### Point defects in crystals that contain nitrogen: calculated maximum atomic spin moment and maximum gap near the Fermi level

The values in the table were obtained from PBE0 calculations in VASP 6.6.1 and cover the maximum atomic spin moment and maximum gap near the Fermi level of 16 point defects in crystals that contain nitrogen. The crystal structures had been relaxed beforehand with r2SCAN.

\begin{tabular}{lrrrr}
\hline
crystal & crystal structure & defect & max. spin moment of an atom (μB) & max. gap near the Fermi level (eV) \\
\hline
Si3Ge3N8 & Cc & Si vacancy (site 1 of 3), cell of 27 atoms & 0.704 & 2.1 \\
Si5GeN8 & Pm & Si vacancy (site 4 of 5), cell of 27 atoms & 0.631 & 2.7 \\
AlIn2N3 & P3m1 & In vacancy (site 2 of 2), cell of 23 atoms & 0.587 & 2.0 \\
Si3N4 & P6\_3/m & Li-doped, cell of 42 atoms & 0.525 & 3.8 \\
GaInN2 & I-42d & Ga vacancy, cell of 31 atoms & 0.503 & 0.8 \\
BN & wurtzite & B vacancy, cell of 47 atoms & 0.482 & 4.5 \\
AlN & wurtzite & Al vacancy, cell of 35 atoms & 0.475 & 3.1 \\
MgSiN2 & I-42d & N interstitial, cell of 33 atoms & 0.464 & 3.1 \\
Zr3Sn3N8 & R-3m & Zr vacancy (6-fold site), cell of 27 atoms & 0.428 & 1.7 \\
Li5NCl2 & R-3m & C-doped, cell of 32 atoms & 0.374 & 1.5 \\
AlBN2 & P3m1 & N vacancy (next to 1 B), cell of 35 atoms & 0.277 & 2.8 \\
InAlN2 & R3m & C-doped, cell of 28 atoms & 0.266 & 1.1 \\
Sc4InN5 & R-3m & Sc vacancy (site 2 of 2), cell of 29 atoms & 0.263 & 1.1 \\
SiGeN2O & Cc & 16.7\% Ga & 0.219 & 4.6 \\
SiGeSnN4 & Imma & Ga-doped, cell of 28 atoms & 0.116 & 2.5 \\
Ga5InN6 & P3m1 & N vacancy (site 5 of 6), cell of 47 atoms & 0.108 & 1.8 \\
\hline
\end{tabular}

The largest maximum gap near the Fermi level in the table was found for SiGeN2O with 16.7% Ga (4.6 eV), the smallest maximum gap near the Fermi level for the Ga vacancy in GaInN2 (0.8 eV). Comparing the maximum atomic spin moment with the maximum gap near the Fermi level gave no clear pattern for the crystals in the table.